Table of band gaps for crystals of space group Cm

This table lists the band gaps of 8 crystals of space group Cm, as calculated with PBEsol in ABINIT 10.8.3. PBE was used beforehand to relax the crystal structures. The mean atomic mass is not a calculated result but follows from the formula.

```
crystal       band gap (eV)  mean atomic mass (u)
Hg2Pb2Te3Se           0.541                   160
Li4SiGeTe6            0.707                    75
SiC                   0.000                    20
TaNb2VC2              0.000                    74
ZrHfTiNi3Sn3          0.433                    94
In2SiGeO7             2.165                    40
TaNbP4                0.000                    66
ScInN2                1.393                    47
```

No clear relation between mean atomic mass and band gap can be seen in this table.